## Calculated density and lattice parameter a of crystals of space group Im-3m that contain rhodium

The table below lists the density and lattice parameter a of 11 crystals of space group Im-3m that contain rhodium, calculated with PET-OMAD-S in UPET 0.3.1. The mean atomic mass is determined by the formula of each crystal and is therefore independent of the calculations.

\begin{tabular}{lrrr}
\hline
crystal & mean atomic mass (u) & density (g/cm³) & a (Å) \\
\hline
Al4RhIr3 & 98.4 & 12.295 & 5.969 \\
VRh12Sb3 & 103.2 & 11.829 & 7.739 \\
V3Rh12Sb & 94.3 & 11.501 & 7.582 \\
Mg4Au3Rh & 98.9 & 9.989 & 6.407 \\
Al4Rh3Ir & 76.1 & 9.600 & 5.950 \\
Mg4AuRh3 & 75.4 & 8.295 & 6.226 \\
Al4NiRh3 & 59.4 & 7.688 & 5.900 \\
Sc4AgRh3 & 74.6 & 7.367 & 6.454 \\
Sc4Ag3Rh & 75.8 & 6.846 & 6.650 \\
Al4Co3Rh & 48.5 & 6.831 & 5.733 \\
Al4Ni3Rh & 48.4 & 6.593 & 5.798 \\
\hline
\end{tabular}

The lattice parameter a ranges from 5.733 Å for Al4Co3Rh to 7.739 Å for VRh12Sb3. A positive relation between lattice parameter a and mean atomic mass is apparent. Crystals whose lattice parameter a is larger generally have a higher mean atomic mass, though not in every case. One departure from the trend concerns Sc4AgRh3 and Al4RhIr3. With 6.454 Å against 5.969 Å, Sc4AgRh3 has the larger lattice parameter a, but its mean atomic mass (74.6 u) is lower than that of Al4RhIr3 (98.4 u). Another departure is seen for V3Rh12Sb relative to Mg4Au3Rh, where a larger lattice parameter a of 7.582 Å, against 6.407 Å, is accompanied by a mean atomic mass that is lower (94.3 u as opposed to 98.9 u for Mg4Au3Rh). Al4RhIr3 and Al4Rh3Ir have nearly the same lattice parameter a (5.969 Å and 5.950 Å), yet their mean atomic mass values differ clearly, at 98.4 u against 76.1 u.